I calculated the substitution energy and distance to the site's neighbours of 13 sulfur-doped crystals with LDA in VASP, and the table below lists the results.

```json
[
  {"crystal": "ZnGeN2", "crystal structure": "R3m", "defect": "S-doped, cell of 28 atoms", "substitution energy (eV)": 1.511, "mean distance to neighbours (Å)": 2.3078},
  {"crystal": "Ga3Sb2As", "crystal structure": "P3m1", "defect": "S-doped, +3% biaxial strain in the (0001) plane, cell of 24 atoms", "substitution energy (eV)": -0.212, "mean distance to neighbours (Å)": 2.5095},
  {"crystal": "SiGe", "crystal structure": "P3m1", "defect": "S-doped, cell of 24 atoms", "substitution energy (eV)": 0.646, "mean distance to neighbours (Å)": 2.4725},
  {"crystal": "GaInSbAs", "crystal structure": "P3m1", "defect": "S-doped, cell of 36 atoms", "substitution energy (eV)": -0.020, "mean distance to neighbours (Å)": 2.5881},
  {"crystal": "NbW2C2N", "crystal structure": "P3m1", "defect": "S-doped, cell of 24 atoms", "substitution energy (eV)": 2.213, "mean distance to neighbours (Å)": 2.3138},
  {"crystal": "Mg2SnPCl3", "crystal structure": "P4/mmm", "defect": "S-doped, cell of 28 atoms", "substitution energy (eV)": -0.494, "mean distance to neighbours (Å)": 2.7401},
  {"crystal": "GaInSb2", "crystal structure": "R3m", "defect": "S-doped, cell of 28 atoms", "substitution energy (eV)": 0.059, "mean distance to neighbours (Å)": 2.5664},
  {"crystal": "K2PtBr6", "crystal structure": "Fm-3m", "defect": "S-doped, cell of 36 atoms", "substitution energy (eV)": 2.068, "mean distance to neighbours (Å)": 2.2775},
  {"crystal": "TaNbP2", "crystal structure": "Imm2", "defect": "S-doped, +0.5% biaxial strain in the (010) plane, cell of 36 atoms", "substitution energy (eV)": -0.519, "mean distance to neighbours (Å)": 2.5058},
  {"crystal": "PdTeSe", "crystal structure": "P3m1", "defect": "S-doped, cell of 27 atoms", "substitution energy (eV)": 0.003, "mean distance to neighbours (Å)": 2.4622},
  {"crystal": "TaNbVN3", "crystal structure": "P3m1", "defect": "S-doped, cell of 24 atoms", "substitution energy (eV)": 2.252, "mean distance to neighbours (Å)": 2.2673},
  {"crystal": "ScAlInN3", "crystal structure": "P3m1", "defect": "S-doped, cell of 24 atoms", "substitution energy (eV)": 2.493, "mean distance to neighbours (Å)": 2.3467},
  {"crystal": "Al5BP2N4", "crystal structure": "P3m1", "defect": "S-doped, cell of 48 atoms", "substitution energy (eV)": 0.746, "mean distance to neighbours (Å)": 1.9980}
]
```

Of all entries, S-doped ScAlInN3 comes out with the highest substitution energy (2.493 eV), while S-doped TaNbP2 has the lowest (-0.519 eV). I see the substitution energy and the distance to the site's neighbours moving in opposite directions in most cases: a crystal with a higher substitution energy usually has a smaller distance to the site's neighbours. S-doped ScAlInN3 does not fit this: its substitution energy is higher than that of S-doped Al5BP2N4 (2.493 eV against 0.746 eV), yet its distance to the site's neighbours is larger (2.3467 Å against 1.9980 Å). The 5 crystals that contain nitrogen have a mean substitution energy of 1.843 eV, the others one of 0.191 eV. For the defect energies I assume neutral defects and atoms exchanged with the pure elements.